For 9 crystals of space group P4/mmm, we calculated the density, elastic constant C13 and elastic constant C33 with PET-OMAD-S, using UPET. The results are given below. No calculation enters the mean atomic mass, which is fixed by the chemical formula.

```
crystal     density (g/cm³)  mean atomic mass (u)  C13 (GPa)  C33 (GPa)
Cs2NaInI6             4.423                   117          4      15.90
Mg2CdAsCl3            3.715                    49         34     116.87
Sc5GaP6               3.693                    40         36     189.55
ReWO6                 7.172                    58         46     628.42
Al7In                 3.632                    38         61     102.83
Al7Sn                 3.647                    38         62      98.66
TiTaAl2               7.359                    71         90     204.88
Hg2Ir                15.740                   198        110     228.79
MoSiN2                6.600                    38        156     403.20
```

Crystals with a higher density tend to have a higher elastic constant C33 as well. Compared with Sc5GaP6, Cs2NaInI6 has a higher density (4.423 g/cm³ against 3.693 g/cm³) but a lower elastic constant C33 (15.90 GPa against 189.55 GPa), contrary to the trend.

A second exception is found for TiTaAl2 and MoSiN2. TiTaAl2 has the higher density of the two (7.359 g/cm³ against 6.600 g/cm³), yet its elastic constant C33 is lower than that of MoSiN2 (204.88 GPa against 403.20 GPa). Of the crystals in the table, ReWO6 has the highest elastic constant C33 (628.42 GPa) and Cs2NaInI6 the lowest elastic constant C33 (15.90 GPa).